This table gives 14 crystals that contain magnesium with their density, formation energy and mean nearest-neighbour distance, calculated in GPAW 26.7.0 with PBEsol.

| crystal | density (g/cm³) | formation energy (eV/atom) | mean nearest-neighbour distance (Å) |
|---|---|---|---|
| MgAl (Imma) | 2.2 | 0.015 | 2.99 |
| MgHgSb (half-Heusler) | 7.3 | −0.032 | 2.95 |
| MgCuAg (Imma) | 6.6 | −0.100 | 2.67 |
| NaMgGe (P4/nmm) | 2.8 | −0.117 | 2.89 |
| MgZnBiI (P3m1) | 5.0 | −0.170 | 2.74 |
| Li2MgPb (P6_3/mmc) | 4.6 | −0.263 | 2.84 |
| Li2MgSb (P6_3/mmc) | 3.1 | −0.351 | 2.76 |
| MgHg5S6 (P3m1) | 6.7 | −0.417 | 2.53 |
| MgAu2SnS4 (I-4) | 6.0 | −0.418 | 2.45 |
| Ca3MgTe8 (R-3) | 4.9 | −0.873 | 2.87 |
| MgZnSn2O4 (Cmmm) | 6.0 | −1.240 | 2.15 |
| MgTiS3 (R-3) | 3.0 | −1.345 | 2.40 |
| MgZn2O3 (I-4m2) | 4.8 | −1.850 | 1.97 |
| MgTa2SiO8 (P2) | 7.4 | −2.816 | 1.87 |

Crystals with a higher formation energy mostly have a larger mean nearest-neighbour distance, with some exceptions. MgCuAg and Ca3MgTe8 go against this: MgCuAg has the higher formation energy (−0.100 eV/atom against −0.873 eV/atom) but the smaller mean nearest-neighbour distance (2.67 Å against 2.87 Å).

Whether each crystal can be made is not shown by calculations of this kind, and some are known only on paper.